The density of states near the Fermi level, mean nearest-neighbour distance and density of 11 crystals of space group R3 are shown below. They were computed with CP2K at the LDA level.

| crystal | DOS within 0.2 eV of the Fermi level (states/eV per atom) | mean nearest-neighbour distance (Å) | density (g/cm³) |
|---|---|---|---|
| Si7Ge | 0.109 | 2.345 | 3.155 |
| Si7C | 0.124 | 2.064 | 2.836 |
| SiGe7 | 0.147 | 2.422 | 5.723 |
| Ge7Sn | 0.212 | 2.454 | 6.130 |
| CoNi3Si4 | 0.265 | 2.311 | 6.790 |
| Co3NiSi4 | 0.382 | 2.287 | 6.946 |
| Cr2AlCuSe6 | 0.542 | 2.461 | 5.969 |
| Zr6CN3 | 0.591 | 2.237 | 7.117 |
| Ni3P3TeCl3 | 0.610 | 2.222 | 4.307 |
| Co3MoSi3Ge | 0.724 | 2.304 | 7.565 |
| Zr3GaMo3Sn | 1.111 | 2.619 | 8.899 |

- The density of states near the Fermi level and the density tend to rise together. A higher density of states near the Fermi level usually goes with a higher density.
- The tendency does not hold for Ni3P3TeCl3 and CoNi3Si4. The density of states near the Fermi level of Ni3P3TeCl3 is higher: 0.610 states/eV per atom against 0.265 states/eV per atom. But its density is lower: 4.307 g/cm³ against 6.790 g/cm³.
- Averaged over the 6 crystals that contain silicon, the density of states near the Fermi level is 0.292 states/eV per atom. Averaged over the others, it is 0.613 states/eV per atom.
- Among these crystals, the density of states near the Fermi level is highest for Zr3GaMo3Sn and lowest for Si7Ge. The values are 1.111 states/eV per atom and 0.109 states/eV per atom.